Crystals that contain nitrogen: calculated minimum direct gap and mean nearest-neighbour distance

Calculations were carried out with CP2K 2026.2 at the PBE+D3(BJ) level for 9 crystals that contain nitrogen. The minimum direct gap and mean nearest-neighbour distance obtained are listed below.

| crystal | minimum direct gap (eV) | mean nearest-neighbour distance (Å) |
|---|---|---|
| CsLaNF (R3m) | 1.739 | 2.664 |
| Si3N4 (I-43d) | 4.322 | 1.747 |
| GaAlN2 (P3m1) | 2.836 | 1.910 |
| Li2AgN (P4/mmm) | 1.030 | 1.958 |
| BN (wurtzite) | 8.273 | 1.561 |
| Ca2NF (P-3m1) | 1.667 | 2.446 |
| Al3InN4 (P3m1) | 1.389 | 1.913 |
| Ca3SbN (Pm-3m) | 0.312 | 2.610 |
| Si2Ge3SnN8 (Pm) | 2.226 | 1.809 |

Where the minimum direct gap is larger, the mean nearest-neighbour distance is mostly smaller. CsLaNF goes against this: its minimum direct gap is larger than that of Li2AgN (1.739 eV against 1.030 eV), yet its mean nearest-neighbour distance is larger (2.664 Å against 1.958 Å). Of all entries, BN has the largest minimum direct gap and Ca3SbN the smallest, with 8.273 eV and 0.312 eV respectively.